## Computed mean nearest-neighbour distance and band gap for sheets that contain scandium

The table below lists mean nearest-neighbour distance and band gap for 6 sheets that contain scandium, calculated with r2SCAN in VASP.

```
crystal        mean nearest-neighbour distance (Å)  band gap (eV)
Sc2Ge2S5                                    2.5971            1.2
Sc2Pb2S5                                    2.7147            0.9
ScInSb6Te4Se8                               2.8003            0.7
Sc2As2Te5S                                  2.6442            0.4
Sc2SbAsTe5S                                 2.6984            0.4
Sc2Sn2S5                                    2.6883            0.3
```

The mean nearest-neighbour distance of ScInSb6Te4Se8 is the largest in the set (2.8003 Å), and that of Sc2Ge2S5 is the smallest (2.5971 Å). Band gap and mean nearest-neighbour distance show no clear relation in this table.